Crystals that contain strontium: mean nearest-neighbour distances

I ran 12 crystals that contain strontium through MACE 0.3.16 at the MACE-MPA-0 level. The table gives their mean nearest-neighbour distances. The mean atomic mass isn't a calculated result. It follows from the formula.

| crystal | mean atomic mass (u) | mean nearest-neighbour distance (Å) |
|---|---|---|
| Sr2SO5 (C2/m) | 35.91 | 1.79 |
| NaSr2LaTi4O12 (P-42m) | 36.03 | 2.09 |
| SrTiO3 (P6_3/mmc) | 36.70 | 2.10 |
| SrMnO3 (P6_3/mmc) | 38.11 | 2.09 |
| SrCaCu3O5 (Imm2) | 39.83 | 2.06 |
| SrNb2O6 (P4/mmm) | 41.05 | 2.08 |
| SrTi2PbO6 (I4mm) | 48.65 | 2.04 |
| Sr2MgNb2PbO9 (P-3m1) | 49.10 | 2.17 |
| Sr2CuWO6 (I4/m) | 51.86 | 2.09 |
| Sr3PN (Pm-3m) | 61.57 | 2.75 |
| Sr2TaS2O2 (Imm2) | 64.62 | 2.35 |
| Sr2ZrTiSe6 (P4/mmm) | 78.82 | 2.73 |

Sr3PN has the largest mean nearest-neighbour distance, at 2.75 Å. Sr2SO5 has the smallest, at 1.79 Å. There is a rough trend. A higher mean atomic mass mostly comes with a larger mean nearest-neighbour distance.

Compare SrTi2PbO6 with NaSr2LaTi4O12. SrTi2PbO6 has a higher mean atomic mass (48.65 u against 36.03 u). Its mean nearest-neighbour distance, though, is smaller: 2.04 Å against 2.09 Å. Another case is SrNb2O6 against SrTiO3. With 41.05 u against 36.70 u, SrNb2O6 has the higher mean atomic mass. Even so, its mean nearest-neighbour distance is smaller: 2.08 Å for SrNb2O6 and 2.10 Å for SrTiO3.